### Crystals with the spinel structure: lattice parameter a and density

The table below lists the lattice parameter a and density of 14 crystals with the spinel structure, as calculated with LDA in SIESTA. While the other quantities are calculated, the mean atomic mass is fixed by the chemical formula.

| crystal | a (Å) | mean atomic mass (u) | density (g/cm³) |
|---|---|---|---|
| MgIn2Se4 | 11.25 | 81 | 5.309 |
| CuRh2Te4 | 10.93 | 111 | 7.925 |
| Ga2CdSe4 | 10.89 | 81 | 5.846 |
| Al2CdS4 | 10.20 | 42 | 3.689 |
| MgCr2S4 | 9.99 | 37 | 3.414 |
| CuRh2S4 | 9.70 | 57 | 5.795 |
| Co2NiS4 | 9.15 | 44 | 5.279 |
| Na2LiF4 | 8.77 | 18 | 2.540 |
| CdRh2O4 | 8.69 | 55 | 7.740 |
| MgTi2O4 | 8.37 | 26 | 4.162 |
| CdAl2O4 | 8.32 | 33 | 5.305 |
| Mg2GeO4 | 8.22 | 26 | 4.438 |
| MgAl2O4 | 8.05 | 20 | 3.629 |
| Mg2SiO4 | 8.01 | 20 | 3.630 |

In general, a higher mean atomic mass goes together with a higher density in this set, although the relation is not strict. MgIn2Se4 and CdRh2O4 illustrate that the relation is not strict: MgIn2Se4 has the higher mean atomic mass of the two (81 u against 55 u), yet the lower density (5.309 g/cm³ against 7.740 g/cm³). The lower density of MgIn2Se4 compared with CdRh2O4 comes from its volume per atom, 25.5 Å³ as opposed to 11.7 Å³, which more than offsets the greater mass of its atoms. A further exception is MgCr2S4, whose mean atomic mass is higher than that of MgTi2O4 (37 u against 26 u), yet whose density, at 3.414 g/cm³, is lower than the 4.162 g/cm³ found for MgTi2O4. The density of MgCr2S4 is below that of MgTi2O4 even though its atoms are heavier. This follows from the volume per atom, which is 17.8 Å³ for MgCr2S4 and 10.5 Å³ for MgTi2O4.